# Computed volume per atom and density of states near the Fermi level of crystals of space group Cm

Here we have 8 crystals of space group Cm, and for each of them the volume per atom and density of states near the Fermi level as calculated with r2SCAN. The calculations were run in VASP.

```
crystal	volume per atom (Å³)	DOS within 0.2 eV of the Fermi level (states/eV per atom)
VMo2Si5Ge	13.41	0.32
Al2GaAsN2	13.91	0.03
Si2GeC	14.92	0.10
Ta3Ge3SnC	16.16	0.34
WMoBiP3	17.04	0.17
Si4GeSn2C	20.84	0.08
Si3GeSn2	24.82	0.05
GeSn2Pb3	36.25	0.17
```

Between the volume per atom and the density of states near the Fermi level there is no clear relation in this table. The density of states near the Fermi level spans from 0.03 states/eV per atom for Al2GaAsN2 up to 0.34 states/eV per atom for Ta3Ge3SnC.